Each row holds one of 14 point defects in crystals that contain carbon. The columns give maximum shift of a host atom, outward shift of the neighbours and defect formation energy. The values come from calculations with MACE-MPA-0 in MACE 0.3.16.

| crystal | crystal structure | defect | max. shift of a host atom (Å) | mean outward shift of neighbours (Å) | defect formation energy (eV) |
|---|---|---|---|---|---|
| Si4Ge3C | P-43m | C vacancy, cell of 31 atoms | 1.7 | -0.23 | 0.084 |
| TaSi4C5 | R3m | Si-on-C antisite (site 5 of 5), cell of 40 atoms | 0.6 | 0.29 | 3.136 |
| HfSiC2 | R3m | C-on-Si antisite, cell of 28 atoms | 0.5 | -0.33 | 4.156 |
| Ge2Sn5C3 | P3m1 | Ge vacancy (site 1 of 2), cell of 29 atoms | 0.4 | -0.30 | -0.397 |
| MoSiC2 | P6_3mc | C vacancy (next to 1 Mo and 3 Si), cell of 31 atoms | 0.3 | -0.10 | 1.654 |
| CsBC7 | Amm2 | Cs vacancy, cell of 35 atoms | 0.2 | -0.04 | 0.897 |
| Al2CS | R-3m | S-on-Al antisite, cell of 28 atoms | 0.1 | -0.11 | 3.642 |
| HfTaCN | Cm | C vacancy (next to 1 Hf and 5 Ta), cell of 23 atoms | 0.1 | 0.03 | 1.170 |
| Hf3W3C5 | Cm | W vacancy (site 2 of 2), cell of 32 atoms | 0.1 | 0.05 | 3.292 |
| Hf2CO | R-3m | O vacancy, cell of 27 atoms | 0.1 | -0.06 | 5.039 |
| Hf3MoC4 | R-3m | C vacancy (next to 6 Hf), cell of 31 atoms | 0.1 | 0.08 | 1.370 |
| Zr4C3N | R-3m | C vacancy (site 2 of 2), cell of 31 atoms | 0.1 | 0.07 | 1.212 |
| TaNbC2 | P-6m2 | C vacancy (next to 6 Nb), cell of 31 atoms | 0.1 | 0.07 | 0.472 |
| HfTa2C3 | P-3m1 | Ta-on-Hf antisite, cell of 24 atoms | 0.0 | -0.03 | 0.937 |

In this table the maximum shift of a host atom and the defect formation energy show no clear relation. The defect formation energy is highest for the O vacancy in Hf2CO (5.039 eV). It is lowest for the Ge vacancy in Ge2Sn5C3 (-0.397 eV). The defects are neutral. Their energies refer to atoms exchanged with the pure elements.